### Computed values of mean nearest-neighbour distance, minimum optical phonon frequency and maximum zone-centre phonon frequency without LO shift for crystals that contain lutetium

This entry records calculated mean nearest-neighbour distance, minimum optical phonon frequency and maximum zone-centre phonon frequency without LO shift for 11 crystals that contain lutetium. All values were obtained with LDA as implemented in GPAW 26.7.0.

```
crystal	structure	mean nearest-neighbour distance (Å)	min. optical phonon at Γ (cm⁻¹)	max. phonon at Γ, no LO shift (cm⁻¹)
LuIn3	Cu3Au type	3.149	93	149.8
LuAu2	I4/mmm	2.907	94	138.9
LuPtBi	half-Heusler	2.821	123	134.0
LuAuSn	half-Heusler	2.811	137	148.4
LuPtSb	half-Heusler	2.767	145	151.6
LuPdSb	half-Heusler	2.757	147	168.3
Lu3PbC	Pm-3m	2.523	90	469.0
Lu3TlC	Pm-3m	2.522	80	391.0
LaLuN2	P4/mmm	2.486	-434	433.7
LuF3	P-3m1	2.176	128	460.6
LuB2	P6/mmm	2.086	370	721.8
```

LuIn3 shows the largest mean nearest-neighbour distance, 3.149 Å, whereas LuB2 shows the smallest, 2.086 Å. In most cases, a crystal with a higher maximum zone-centre phonon frequency without LO shift has a smaller mean nearest-neighbour distance. The tendency does not hold for LuIn3 and LuPtBi. Although the maximum zone-centre phonon frequency without LO shift of LuIn3 is higher (149.8 cm⁻¹, compared with 134.0 cm⁻¹), its mean nearest-neighbour distance of 3.149 Å is larger than the 2.821 Å of LuPtBi.

Any negative frequency in the phonon table corresponds to an imaginary frequency and signals that the structure, as currently arranged, is not stable.